## A table of crystals of space group Imm2 with their band gaps

Below are 7 crystals of space group Imm2. Their band gaps come from rSCAN calculations carried out in GPAW. Each crystal structure had been relaxed with PBE beforehand. Unlike the other columns, the mean atomic mass comes directly from the formula, not from the calculations.

| crystal | band gap (eV) | mean atomic mass (u) |
|---|---|---|
| Ga3SbAs2 | 0.21 | 80.1 |
| In3SbAs2 | 0.00 | 102.7 |
| Al2GaAs2P | 1.82 | 50.8 |
| HfTa3NbC5 | 0.00 | 87.4 |
| Al3SbAs2 | 1.41 | 58.8 |
| GaIn2As3 | 0.00 | 87.4 |
| Al4GaAs2P3 | 1.76 | 42.0 |

The band gap and the mean atomic mass tend to move in opposite directions: a larger band gap usually means a lower mean atomic mass. The tendency does not hold for Al2GaAs2P and Al4GaAs2P3. Although Al2GaAs2P has the larger band gap, 1.82 eV compared with 1.76 eV, its mean atomic mass of 50.8 u is higher than the 42.0 u of Al4GaAs2P3. Along Al3SbAs2 1.41 eV, Ga3SbAs2 0.21 eV, In3SbAs2 0.00 eV, where one element is replaced by the next in its group, the band gap drops step by step. Averaged over the 3 crystals that contain aluminium, the band gap is 1.66 eV. For the remaining crystals the mean is 0.05 eV.